## Crystals with the Heusler structure: computed lattice parameter a, maximum atomic spin moment and degree of spin polarisation near the Fermi level

Below are the lattice parameter a, maximum atomic spin moment and degree of spin polarisation near the Fermi level of 9 crystals with the Heusler structure. These were computed, not measured. We used PW91 as run in GPAW.

```
crystal  a (Å)  max. spin moment of an atom (μB)  degree of spin polarisation (%)
NbMn2Al  5.997                             1.167                             96.6
TiAl2Co  6.062                             0.623                             75.9
NbMnRu2  6.193                             3.381                             66.7
Mn2AlW   5.899                             0.538                             66.4
Mg2MnIn  6.831                             3.574                             47.2
MnInNi2  6.052                             3.462                             34.2
MnNi2Ge  5.808                             3.324                             24.1
MnInCu2  6.203                             3.554                             12.2
MnRh2Sn  6.303                             3.707                             10.2
```

Mg2MnIn had the largest lattice parameter a in the table, 6.831 Å. MnNi2Ge had the smallest, 5.808 Å. We saw a tendency in the table. Where the lattice parameter a was larger, the maximum atomic spin moment was mostly larger too.

Compare TiAl2Co with MnNi2Ge. The lattice parameter a of TiAl2Co was 6.062 Å, that of MnNi2Ge was 5.808 Å. The maximum atomic spin moment came to 0.623 μB and 3.324 μB. So the maximum atomic spin moment of TiAl2Co was smaller, against the tendency. By lattice parameter a, TiAl2Co and MnInNi2 were almost twins, with 6.062 Å and 6.052 Å. By maximum atomic spin moment they were not, with 0.623 μB and 3.462 μB.